The density and volume per atom given here for 11 crystals of two elements are results of RPBE calculations carried out with GPAW 26.7.0. Values of the mean atomic mass derive from the formula rather than from the calculations.

| crystal | structure | density (g/cm³) | volume per atom (Å³) | mean atomic mass (u) |
|---|---|---|---|---|
| TiO2 | P3_221 | 2.148 | 20.6 | 27 |
| Si3Ge | P3m1 | 3.004 | 21.7 | 39 |
| SnO2 | I4_1/amd | 5.793 | 14.4 | 50 |
| SiGe3 | P3m1 | 4.343 | 23.5 | 61 |
| BeTe | zinc blende | 4.852 | 23.4 | 68 |
| Ge3As4 | P-43m | 4.934 | 24.9 | 74 |
| GaSb | zinc blende | 5.142 | 30.9 | 96 |
| LaIn3 | Cu3Au type | 7.079 | 28.3 | 121 |
| MnAu | CsCl type | 12.260 | 17.1 | 126 |
| In3Bi | Fm-3m | 7.538 | 30.5 | 138 |
| Ta3Fe | Fm-3m | 15.069 | 16.5 | 150 |

The highest density in the table is found for Ta3Fe (15.069 g/cm³), the lowest for TiO2 (2.148 g/cm³). Where the density is higher, the mean atomic mass is usually higher too. An exception is SnO2: its density is higher than that of BeTe (5.793 g/cm³ against 4.852 g/cm³), yet its mean atomic mass is lower (50 u against 68 u). For BeTe, heavier atoms are combined with a lower density than for SnO2. The explanation lies in the volume per atom, which is 23.4 Å³ for BeTe and only 14.4 Å³ for SnO2.